## Table of point defects in crystals that contain silicon with density of states near the Fermi level, distance to the site's neighbours and change in volume per atom

This table covers 13 point defects in crystals that contain silicon. It shows the density of states near the Fermi level, distance to the site's neighbours and change in volume per atom of each. The values were computed with PBE, using Quantum ESPRESSO.

| crystal | crystal structure | defect | DOS within 0.4 eV of the Fermi level (states/eV per atom) | mean distance to neighbours (Å) | change in volume (%) |
|---|---|---|---|---|---|
| Ti2NiPtSi4 | Pm | 25% Bi | 0.7 | 2.94 | 12.6 |
| ZrHfTa2Si4 | Pmm2 | 12.5% Nb, +2% biaxial strain in the (001) plane | 0.5 | 2.88 | -0.1 |
| SiSn2Pb | Pmm2 | 6.25% In | 0.2 | 2.87 | -0.2 |
| Ti2Si3Ge | C2 | 16.7% As | 0.3 | 2.75 | 1.5 |
| NiPtSi2 | Pmn2_1 | 25% Fe | 0.3 | 2.57 | -0.6 |
| CoNi2RuSi8 | P4/mmm | Au-doped, cell of 24 atoms | 0.3 | 2.55 | 3.8 |
| NiRuSi4 | P4/mmm | Pd-doped, cell of 24 atoms | 0.3 | 2.50 | 1.0 |
| ZnIr2Si2 | P-3m1 | 25% Ge | 0.3 | 2.49 | 0.8 |
| NiSi2 | fluorite | 25% Cu | 0.3 | 2.42 | 3.4 |
| TaSiC2 | P6_3mc | P-doped, cell of 48 atoms | 0.3 | 2.41 | 0.7 |
| Si2GeC | P6_3mc | P-doped, cell of 32 atoms | 0.2 | 2.38 | 4.8 |
| Si7Ge3C4 | R3m | 8.33% P | 0.2 | 2.30 | 4.3 |
| Si4GeC3 | P-43m | 16.7% N | 0.1 | 1.99 | -0.9 |

The largest change in volume per atom belongs to Ti2NiPtSi4 with 25% Bi, with 12.6 %. The smallest belongs to Si4GeC3 with 16.7% N, with -0.9 %. In this table, the change in volume per atom and the density of states near the Fermi level show no clear relation.